The table lists 11 point defects in crystals that contain magnesium with their maximum atomic spin moment, change in volume per atom and maximum gap near the Fermi level, calculated with r2SCAN in the unnamed code.

| crystal | crystal structure | defect | max. spin moment of an atom (μB) | change in volume (%) | max. gap near the Fermi level (eV) |
|---|---|---|---|---|---|
| Mg2ZnCd3O6 | Cm | Ag-doped, cell of 24 atoms | 0.288 | -1.198 | 0.39 |
| MgCu2SiSe4 | Pmn2_1 | Cl-doped, cell of 32 atoms | 0.282 | 1.060 | 0.69 |
| MgZnO2 | P3m1 | 8.33% N | 0.559 | 0.479 | 1.23 |
| MgGeN2 | Pna2_1 | Bi-doped, cell of 32 atoms | 0.234 | 4.055 | 1.41 |
| MgSe | zinc blende | W-doped, cell of 54 atoms | 2.502 | -0.022 | 1.51 |
| MgTe | wurtzite | Ti-doped, cell of 48 atoms | 1.713 | 0.144 | 1.54 |
| MgCdSn2O6 | R3 | V-doped, cell of 40 atoms | 0.786 | -1.454 | 1.78 |
| Na2MgC2O6 | R-3 | P-doped, cell of 44 atoms | 0.189 | 7.180 | 2.05 |
| MgSiO3 | Pnma | As-doped, cell of 40 atoms | 0.343 | 6.422 | 2.08 |
| MgO2 | Pa-3 | 6.25% B | 0.124 | 3.628 | 2.47 |
| La2MgHfO6 | P2_1/c | N-doped, cell of 40 atoms | 0.691 | 0.476 | 3.11 |

Change in volume per atom: maximum for P-doped Na2MgC2O6 (7.180 %), minimum for V-doped MgCdSn2O6 (-1.454 %). A tendency is seen for the maximum atomic spin moment to be smaller in crystals whose change in volume per atom is larger. Against the tendency, the maximum atomic spin moment of N-doped La2MgHfO6 is larger than that of Ag-doped Mg2ZnCd3O6 (0.691 μB against 0.288 μB), although N-doped La2MgHfO6 has the larger change in volume per atom (0.476 % against -1.198 %).